**Values of band gap and ionisation energy in films that contain zinc**

This table covers 11 films that contain zinc. Their band gap and ionisation energy were obtained from calculations with PBEsol in CP2K. The crystal structures were relaxed beforehand with r2SCAN.

```
crystal	crystal structure	film	band gap (eV)	ionisation energy (eV)
Zn2CdO3(110)	I4/mmm	4.5 Å	0.34	5.122
ZnCd2Hg3Te3S3(010)	Cm	13.0 Å	0.52	5.218
CaZn2P2(11-20)	P-3m1	8.0 Å	1.28	4.258
InGaZnO4(11-20)	R3m	6.6 Å	1.52	6.355
ZnSe(10-10)	P6_3mc	6.9 Å	1.57	5.706
MgZnO2(11-20)	R3m	4.8 Å	1.97	5.572
Zn3SeS2(11-20)	P3m1	5.8 Å	2.23	5.900
MgZnTe2(11-20)	P3m1	6.6 Å	2.29	5.613
Zn4SeS3(11-20)	P3m1	5.7 Å	2.58	6.159
MgZn4S5(11-20)	R3m	5.8 Å	2.65	6.157
ZnSi2SnO6(001)	C2/c	7.7 Å	2.85	6.214
```

InGaZnO4(11-20) shows the highest ionisation energy in the table (6.355 eV), while CaZn2P2(11-20) shows the lowest ionisation energy (4.258 eV). The ionisation energy and the band gap tend to rise together in this table. Take InGaZnO4(11-20) and MgZnTe2(11-20). The ionisation energy of InGaZnO4(11-20) is higher, 6.355 eV against 5.613 eV, but its band gap, 1.52 eV, is smaller than that of MgZnTe2(11-20), 2.29 eV.